Calculated volume per atom, formation energy, effective electron mass and density of crystals of four elements

The 11 crystals of four elements in the following table are characterised by their volume per atom, formation energy, effective electron mass and density, each value being the result of a calculation with r2SCAN in the unnamed plane-wave code.

| crystal | structure | volume per atom (Å³) | formation energy (eV/atom) | electron mass (mₑ) | density (g/cm³) |
|---|---|---|---|---|---|
| La3LuAl4O12 | Im-3m | 10.6 | -3.56 | 0.5 | 6.992 |
| CaZr2SnO6 | P4/mmm | 14.1 | -2.94 | 0.7 | 5.158 |
| ScGaP2O8 | P-4 | 17.0 | -2.65 | 0.7 | 2.481 |
| AgSiBO4 | I-4 | 11.2 | -2.22 | 0.5 | 4.461 |
| Cs3SrPb2Cl9 | P-3m1 | 36.6 | -2.05 | 0.5 | 3.689 |
| Y7ScIn4N12 | I4/mmm | 13.8 | -1.27 | 0.1 | 6.490 |
| Al2Cu2S3O | Pm | 15.1 | -1.09 | 0.3 | 4.020 |
| Li2Ag2SO | Immm | 17.1 | -0.93 | 0.4 | 4.482 |
| AlAgSiS4 | I-4 | 22.1 | -0.86 | 0.4 | 3.123 |
| AlCd2AuSe4 | I-42m | 26.5 | -0.67 | 0.1 | 6.000 |
| Ga5InAs3P3 | P31m | 22.3 | -0.44 | 0.1 | 4.842 |

The highest formation energy in the table belongs to Ga5InAs3P3 and the lowest to La3LuAl4O12, the two values being -0.44 eV/atom and -3.56 eV/atom. The formation energy and the effective electron mass tend to run in opposite directions: where the formation energy is higher, the effective electron mass is mostly smaller. A departure from this tendency is seen for AlAgSiS4 and Y7ScIn4N12. Of the two, AlAgSiS4 has the higher formation energy, -0.86 eV/atom compared with -1.27 eV/atom, whereas its effective electron mass, 0.4 mₑ, is larger than the 0.1 mₑ of Y7ScIn4N12.